## Calculated effective hole mass and band gap of crystals that contain germanium

The table below lists the effective hole mass and band gap of 7 crystals that contain germanium, calculated with PBE in the unnamed plane-wave code. The mean atomic mass is obtained from the composition and does not depend on the calculations.

| crystal | structure | mean atomic mass (u) | hole mass (mₑ) | band gap (eV) |
|---|---|---|---|---|
| Si3Ge2 | R-3m | 45.9 | 0.15 | 0.59 |
| Si2GeSn3C4 | P1 | 53.3 | 0.23 | 0.61 |
| TiNiGe | half-Heusler | 59.7 | 0.87 | 0.64 |
| Ge3C5 | P-43m | 34.7 | 0.51 | 1.11 |
| HfTiGe2O8 | Immm | 41.6 | 1.85 | 1.45 |
| Zn4SiGeSn2O12 | R3 | 39.6 | 2.64 | 1.48 |
| SiGe2SnO8 | P-1 | 35.0 | 1.41 | 1.49 |

No crystal in the table exceeds the band gap of SiGe2SnO8, which is 1.49 eV, and none falls below that of Si3Ge2, which is 0.59 eV. As a rule, the crystals whose effective hole mass is larger are also those whose band gap is larger. The tendency is not without exceptions. One departure from the trend concerns TiNiGe and Ge3C5. With an effective hole mass of 0.87 mₑ, TiNiGe lies above Ge3C5 at 0.51 mₑ, but its band gap, 0.64 eV, is smaller than that of Ge3C5, 1.11 eV. For the 3 crystals that contain oxygen, the band gap averages 1.47 eV. The corresponding figure for the other crystals is 0.74 eV.